**Table of minimum optical phonon frequency and mean nearest-neighbour distance for crystals of space group Pmm2**

Calculations with SevenNet-l3i5, performed in SevenNet 0.13.0, yield the minimum optical phonon frequency and mean nearest-neighbour distance of the 6 crystals of space group Pmm2 listed below. The mean atomic mass is determined by the formula alone and requires no calculation.

```json
[
  {"crystal": "Li2HfTa", "min. optical phonon at Γ (cm⁻¹)": 52.91, "mean atomic mass (u)": 93.3, "mean nearest-neighbour distance (Å)": 2.809},
  {"crystal": "MnCoNi3Pd3", "min. optical phonon at Γ (cm⁻¹)": 91.98, "mean atomic mass (u)": 76.2, "mean nearest-neighbour distance (Å)": 2.562},
  {"crystal": "SrZr2PbO6", "min. optical phonon at Γ (cm⁻¹)": 58.35, "mean atomic mass (u)": 57.3, "mean nearest-neighbour distance (Å)": 2.170},
  {"crystal": "Sc2SnPbO6", "min. optical phonon at Γ (cm⁻¹)": -220.45, "mean atomic mass (u)": 51.2, "mean nearest-neighbour distance (Å)": 2.081},
  {"crystal": "BaCaSn2O6", "min. optical phonon at Γ (cm⁻¹)": -124.25, "mean atomic mass (u)": 51.1, "mean nearest-neighbour distance (Å)": 2.178},
  {"crystal": "Hf2TiVO8", "min. optical phonon at Γ (cm⁻¹)": -144.14, "mean atomic mass (u)": 48.6, "mean nearest-neighbour distance (Å)": 1.981}
]
```

A higher minimum optical phonon frequency goes, as a rule, with a higher mean atomic mass. Of MnCoNi3Pd3 and Li2HfTa, it is MnCoNi3Pd3 that has the higher minimum optical phonon frequency (91.98 cm⁻¹, against 52.91 cm⁻¹ for Li2HfTa). Its mean atomic mass, however, is lower: 76.2 u against 93.3 u. The minimum optical phonon frequency ranges from −220.45 cm⁻¹ for Sc2SnPbO6 to 91.98 cm⁻¹ for MnCoNi3Pd3.

Following the usual convention, an imaginary frequency is entered in the table as a negative number, and any such entry indicates that the structure in this form is not stable.